A table of point defects in crystals that contain carbon with their maximum shift of a host atom and maximum gap near the Fermi level

The following table gives the calculated maximum shift of a host atom and maximum gap near the Fermi level for each of 10 point defects in crystals that contain carbon. All values were obtained with PBEsol in GPAW 26.7.0.

| crystal | crystal structure | defect | max. shift of a host atom (Å) | max. gap near the Fermi level (eV) |
|---|---|---|---|---|
| Si5GeC6 | P3m1 | C-on-Ge antisite, cell of 48 atoms | 0.310 | 1.330 |
| ZrSiC2 | R3m | O interstitial, cell of 29 atoms | 0.553 | 0.921 |
| Si3C5 | P-43m | C vacancy (next to 4 C), cell of 31 atoms | 0.444 | 1.152 |
| C | C2/m | Li interstitial, cell of 33 atoms | 0.329 | 1.635 |
| Ga2CS | R3m | S-on-C antisite, cell of 28 atoms | 0.398 | 1.154 |
| Si4SnC5 | I-4 | Sn-on-Si antisite, cell of 30 atoms | 0.211 | 1.489 |
| Si2SnC3 | P3m1 | Si-on-Sn antisite, cell of 54 atoms | 0.205 | 0.769 |
| TiSi4C5 | R3m | C vacancy (site 5 of 5), cell of 39 atoms | 0.067 | 0.690 |
| GeC | P-6m2 | C-on-Ge antisite, cell of 36 atoms | 0.291 | 0.304 |
| Sr2Li2TeC | Pmn2_1 | Te interstitial, cell of 25 atoms | 1.519 | 0.378 |

For these crystals, knowing the maximum gap near the Fermi level tells us little about the maximum shift of a host atom. The maximum gap near the Fermi level ranges from 0.304 eV for the C-on-Ge antisite in GeC to 1.635 eV for the Li interstitial in C.